**Comparison of crystals of space group Pmm2 by calculated density, volume per atom and formation energy**

For 13 crystals of space group Pmm2, the density, volume per atom and formation energy were calculated with WC using SIESTA 5.4.2, and the results are given in the table. The mean atomic mass listed in the table is obtained from the formula alone, not from the calculations.

\begin{tabular}{lrrrr}
\hline
crystal & density (g/cm³) & volume per atom (Å³) & formation energy (eV/atom) & mean atomic mass (u) \\
\hline
Pb4TeSe2S & 8.0 & 29.60 & -0.5306 & 143 \\
SnPb3Se4 & 7.7 & 28.51 & -0.5762 & 132 \\
Sn4TeSe2S & 6.0 & 27.60 & -0.4407 & 99 \\
Lu2In3Sn3 & 9.0 & 24.15 & -0.3885 & 131 \\
Ge4TeSe2S & 5.4 & 23.28 & -0.2322 & 76 \\
In2B2AsP3 & 4.7 & 18.43 & 0.0663 & 52 \\
InAgAu2 & 14.0 & 18.31 & -0.1356 & 154 \\
CaZnSO & 3.8 & 16.79 & -1.6220 & 38 \\
Sr2TaBiO6 & 6.6 & 16.58 & -2.6309 & 66 \\
ZrTi3Si2Ge2 & 5.7 & 16.00 & -0.5567 & 55 \\
TiVGe2 & 6.8 & 15.01 & -0.3370 & 61 \\
ReMoO6 & 5.8 & 13.54 & -1.8510 & 47 \\
TaNb2VN4 & 9.6 & 10.21 & -1.5640 & 59 \\
\hline
\end{tabular}

A broad positive relation between mean atomic mass and volume per atom is seen: the crystals with a higher mean atomic mass mostly show a larger volume per atom. One deviation is seen for InAgAu2 compared with Sn4TeSe2S: the mean atomic mass is higher for InAgAu2 (154 u) than for Sn4TeSe2S (99 u), whereas the volume per atom of InAgAu2 (18.31 Å³) is smaller than that of Sn4TeSe2S (27.60 Å³). Values of the volume per atom range from 10.21 Å³ for TaNb2VN4 to 29.60 Å³ for Pb4TeSe2S. Along the series Ge4TeSe2S 23.28 Å³, Sn4TeSe2S 27.60 Å³, Pb4TeSe2S 29.60 Å³, in which one element is replaced by the next member of its group, the volume per atom rises at each step. When the table is divided into the 4 crystals that contain selenium and the others, mean volumes per atom of 27.25 Å³ and 16.56 Å³ are found, respectively.